# Computed minimum optical phonon frequency, volume per atom, maximum zone-centre phonon frequency without LO shift and electronic permittivity of crystals that contain lithium

This table lists the minimum optical phonon frequency, volume per atom, maximum zone-centre phonon frequency without LO shift and electronic permittivity of 7 crystals that contain lithium. All values were calculated with PBE in VASP 6.6.1.

```
crystal            min. optical phonon at Γ (cm⁻¹)  volume per atom (Å³)  max. phonon at Γ, no LO shift (cm⁻¹)  electronic relative permittivity
Li2TiMoO6 (R3)                              153.13                  10.4                                861.57                             5.767
Li2SnTeO6 (R3)                              181.08                  10.8                                720.83                             4.437
LiF (wurtzite)                              143.52                  10.3                                525.35                             1.869
LiBiO2 (R-3m)                              -179.76                  13.8                                406.29                             6.234
CsLiICl (R3m)                               -61.03                  35.4                                217.33                             3.038
LiNbO2 (P6_3/mmc)                            65.08                   9.7                                685.97                             8.628
LiAgF2 (P3m1)                                43.21                  13.4                                524.98                             3.065
```

The volume per atom spans a range from 9.7 Å³ for LiNbO2 to 35.4 Å³ for CsLiICl. Crystals with a larger volume per atom tend to have a lower maximum zone-centre phonon frequency without LO shift. Take Li2TiMoO6 and LiNbO2. The volume per atom of Li2TiMoO6 is larger, 10.4 Å³ against 9.7 Å³. But its maximum zone-centre phonon frequency without LO shift is higher, 861.57 cm⁻¹ against 685.97 cm⁻¹. Li2SnTeO6 against LiF breaks the tendency too. The volume per atom is 10.8 Å³ for Li2SnTeO6 and 10.3 Å³ for LiF, so Li2SnTeO6 has the larger volume per atom. Even so, Li2SnTeO6 has the higher maximum zone-centre phonon frequency without LO shift, with 720.83 cm⁻¹ against 525.35 cm⁻¹. A quick word on the phonon table. Negative entries are not real negative frequencies. They mark imaginary ones, and those show that this form of the structure is not stable.